Here is a table of 10 crystals of space group Ima2 with their bulk modulus, lattice parameter b, density and formation energy, all calculated with PBEsol in the unnamed plane-wave code.

| crystal | bulk modulus (GPa) | b (Å) | density (g/cm³) | formation energy (eV/atom) |
|---|---|---|---|---|
| ZrTaSi | 176 | 6.330 | 9.7 | -0.70 |
| HfTaSi | 185 | 6.299 | 12.7 | -0.69 |
| HfMoSi | 194 | 6.224 | 10.4 | -0.59 |
| HfWSi | 209 | 6.215 | 13.5 | -0.48 |
| InCuSe2 | 61 | 8.158 | 5.8 | -0.38 |
| GaBP2 | 113 | 7.125 | 3.8 | -0.18 |
| ThLaZn | 59 | 7.717 | 9.2 | -0.11 |
| TiSiC2 | 189 | 6.508 | 3.6 | -0.06 |
| AlCuSn | 91 | 6.298 | 6.8 | -0.04 |
| CoSnPb | 102 | 6.423 | 11.2 | 0.09 |

At the top end of the bulk modulus column sits HfWSi with 209 GPa. At the bottom end sits ThLaZn with 59 GPa. The lattice parameter b and the bulk modulus broadly run in opposite directions here. A larger lattice parameter b usually means a lower bulk modulus, though not in every case. An example that does not fit is TiSiC2 against AlCuSn: 6.508 Å against 6.298 Å in lattice parameter b, but 189 GPa against 91 GPa in bulk modulus, so the bulk modulus of TiSiC2 is higher.